**Density of states near the Fermi level, surface energy and mean nearest-neighbour distance across films that contain nitrogen**

This data set contains 6 films that contain nitrogen. For each, GPAW with LDA provides the calculated density of states near the Fermi level, surface energy and mean nearest-neighbour distance.

\begin{tabular}{lrrrrr}
\hline
crystal & crystal structure & film & DOS within 0.2 eV of the Fermi level (states/eV per atom) & surface energy (J/m²) & mean nearest-neighbour distance (Å) \\
\hline
HfTiN2(11-20) & P-6m2 & 6.0 Å & 0.7 & 3.11 & 2.02 \\
TaN(11-20) & WC type & 7.3 Å & 0.5 & 3.63 & 2.12 \\
ZrN(10-10) & NiAs type & 5.5 Å & 0.5 & 2.48 & 2.17 \\
ZrTiN2(110) & P4/mmm & 8.8 Å & 0.4 & 1.66 & 2.08 \\
TiN(001) & rock salt & 6.3 Å & 0.4 & 1.68 & 2.03 \\
WN(11-20) & WC type & 5.7 Å & 0.3 & 2.19 & 2.07 \\
\hline
\end{tabular}

The table's highest density of states near the Fermi level belongs to HfTiN2(11-20) (0.7 states/eV per atom), its lowest to WN(11-20) (0.3 states/eV per atom). In most cases, a crystal whose surface energy is higher also has a higher density of states near the Fermi level. WN(11-20) and ZrTiN2(110) run against this tendency: WN(11-20) has the higher surface energy (2.19 J/m² against 1.66 J/m²), yet its density of states near the Fermi level is lower (0.3 states/eV per atom against 0.4 states/eV per atom).